# Crystals that contain zinc and their minimum direct gap, density and formation energy

WC calculations performed in SIESTA provide the minimum direct gap, density and formation energy of the 7 crystals that contain zinc collected here.

\begin{tabular}{lrrrr}
\hline
crystal & structure & minimum direct gap (eV) & density (g/cm³) & formation energy (eV/atom) \\
\hline
TiZnO3 & R-3 & 3.159 & 5.210 & -2.5884 \\
ZnSnF6 & R-3 & 3.702 & 4.715 & -2.4198 \\
MgZnO2 & Cm & 2.010 & 4.216 & -2.1187 \\
Zn3CdS4 & Cm & 1.870 & 4.339 & -0.7626 \\
CdZnS2 & P3m1 & 1.471 & 4.522 & -0.7115 \\
ZnGeN2 & I-42d & 1.637 & 6.019 & -0.4810 \\
Zn2SiSnAs4 & I-4 & 0.459 & 5.087 & -0.1139 \\
\hline
\end{tabular}

Minimum direct gap and formation energy are negatively correlated in this set: crystals whose minimum direct gap is larger mostly have a lower formation energy. Compared with TiZnO3, ZnSnF6 combines a larger minimum direct gap (3.702 eV versus 3.159 eV) with a higher formation energy (−2.4198 eV/atom versus −2.5884 eV/atom), contrary to the tendency stated above. No crystal in the table exceeds the formation energy of Zn2SiSnAs4 (−0.1139 eV/atom), and none falls below that of TiZnO3 (−2.5884 eV/atom).